**Work function and density of states near the Fermi level of sheets that contain tin**

Using Quantum ESPRESSO with PBEsol, the work function and density of states near the Fermi level were calculated for 12 sheets that contain tin. The table shows the results.

```
crystal    work function (eV)  DOS within 0.2 eV of the Fermi level (states/eV per atom)
SnCl5                   6.895                                                        0.8
WSnO3                   3.746                                                        0.6
NbSnS4                  6.078                                                        0.5
VSnSe4                  5.398                                                        0.5
SnTe5                   4.962                                                        0.4
SnP5                    4.882                                                        0.4
TaSnTe2S2               4.933                                                        0.3
TaSnSe4                 5.335                                                        0.3
CuSnO2                  5.322                                                        0.2
TiSnSe4                 5.769                                                        0.2
TiSnSe2S2               5.923                                                        0.2
ZrSnSe4                 5.832                                                        0.2
```

For the work function, the extremes are SnCl5 at 6.895 eV and WSnO3 at 3.746 eV. Comparing the work function with the density of states near the Fermi level does not reveal any clear pattern here. Similar work function does not mean similar density of states near the Fermi level. For VSnSe4 and CuSnO2 the work function is 5.398 eV and 5.322 eV, the density of states near the Fermi level 0.5 states/eV per atom and 0.2 states/eV per atom.